All values in the table come from PBEsol calculations in VASP, and they cover the surface energy and band gap of 10 films with (100) faces that contain nitrogen.

\begin{tabular}{lrrrr}
\hline
crystal & crystal structure & film & surface energy (J/m²) & band gap (eV) \\
\hline
Li2CN2(100) & I4/mmm & 3.7 Å & 0.372 & 3.62 \\
Ga3AsN2(100) & Imm2 & 3.4 Å & 0.617 & 2.30 \\
AlGa2N3(100) & Cmc2\_1 & 9.5 Å & 1.901 & 2.27 \\
Ga2PN(100) & Pmn2\_1 & 5.2 Å & 0.823 & 1.51 \\
NaScZn4N4(100) & P2/m & 5.8 Å & 0.772 & 0.84 \\
Ti2Mo2CN(100) & I-4m2 & 4.2 Å & 2.080 & 0.00 \\
AlIn2BN4(100) & I-4 & 6.8 Å & 2.348 & 0.00 \\
Nb2RuWN3(100) & Imm2 & 4.2 Å & 1.670 & 0.00 \\
AlGa2As2N(100) & Imm2 & 5.6 Å & 0.851 & 0.00 \\
Nb3MoCN2(100) & I4mm & 10.9 Å & 1.692 & 0.00 \\
\hline
\end{tabular}

On the whole, the band gap falls as the surface energy rises in this table. AlGa2N3(100) and AlGa2As2N(100) go the other way. The surface energy is 1.901 J/m² for AlGa2N3(100) and 0.851 J/m² for AlGa2As2N(100), so higher for AlGa2N3(100), but the band gap of AlGa2N3(100) is larger, 2.27 eV against 0.00 eV.